Lattice thermal conductivity at 300 K and volume per atom in a set of crystals of space group P3m1

The table below lists the lattice thermal conductivity at 300 K and volume per atom of 7 crystals of space group P3m1, all calculated with r2SCAN in the unnamed code.

| crystal | lattice thermal conductivity at 300 K (W/(m K)) | volume per atom (Å³) |
|---|---|---|
| SiGe2C3 | 193.77 | 11.4 |
| GaIn3N4 | 56.66 | 14.5 |
| GaIn5N6 | 50.19 | 14.9 |
| GaIn3P4 | 38.46 | 24.4 |
| SiGe2Pb3 | 19.22 | 31.3 |
| GaIn3As4 | 16.09 | 27.1 |
| GaIn5Sb6 | 10.19 | 34.2 |

If we compare the volume per atom with the lattice thermal conductivity at 300 K, the one generally rises as the other falls, though not in every case. One exception is SiGe2Pb3 compared with GaIn3As4. Although the volume per atom of SiGe2Pb3 is larger, at 31.3 Å³ against 27.1 Å³, its lattice thermal conductivity at 300 K of 19.22 W/(m K) is higher than the 16.09 W/(m K) of GaIn3As4. With one element exchanged for its heavier group partner each time, the volume per atom goes up throughout: GaIn3N4 14.5 Å³, GaIn3P4 24.4 Å³, GaIn3As4 27.1 Å³. The largest volume per atom in the table belongs to GaIn5Sb6, at 34.2 Å³, and the smallest to SiGe2C3, at 11.4 Å³.